## Mean nearest-neighbour distance and density of crystals that contain scandium, calculated values

Using PET-OMAD-S in UPET, we calculated the mean nearest-neighbour distance and density of 11 crystals that contain scandium, which the table below summarizes. The mean atomic mass follows from the formula alone and does not depend on the calculations.

| crystal | mean nearest-neighbour distance (Å) | density (g/cm³) | mean atomic mass (u) |
|---|---|---|---|
| Sc4BiSb3 (Pm-3m) | 2.918 | 6.3 | 94.26 |
| Sc6FeSb2 (P-62m) | 2.793 | 5.0 | 63.23 |
| ScAl2InO6 (R3) | 1.924 | 5.2 | 30.97 |
| Sc2CuRu (P4/mmm) | 2.757 | 6.6 | 63.63 |
| Mg2ScCuS4 (I-42m) | 2.356 | 2.8 | 35.67 |
| YScAl2P4 (R-3m) | 2.579 | 3.6 | 38.97 |
| Sc5Al2N7 (C2/m) | 2.140 | 4.3 | 26.91 |
| ScTaZnAs (Pmmn) | 2.587 | 8.4 | 91.55 |
| ScIn3N4 (P3m1) | 2.131 | 6.1 | 55.68 |
| ScAl2InN4 (Pmm2) | 1.966 | 4.7 | 33.72 |
| Sc2GaPt8Sb (R3m) | 2.702 | 14.7 | 153.50 |

Sc4BiSb3 has the largest mean nearest-neighbour distance in the table, and ScAl2InO6 has the smallest mean nearest-neighbour distance. Where the mean atomic mass is higher, the mean nearest-neighbour distance is usually larger too. The trend does not hold for ScTaZnAs and Sc6FeSb2. Although the mean atomic mass of ScTaZnAs is higher (91.55 u compared with 63.23 u), its mean nearest-neighbour distance is smaller, at 2.587 Å against 2.793 Å. The comparison of ScIn3N4 with Mg2ScCuS4 gives another counterexample. Of the two, ScIn3N4 has the higher mean atomic mass, 55.68 u against 35.67 u. Its mean nearest-neighbour distance, however, is smaller than that of Mg2ScCuS4, 2.131 Å against 2.356 Å.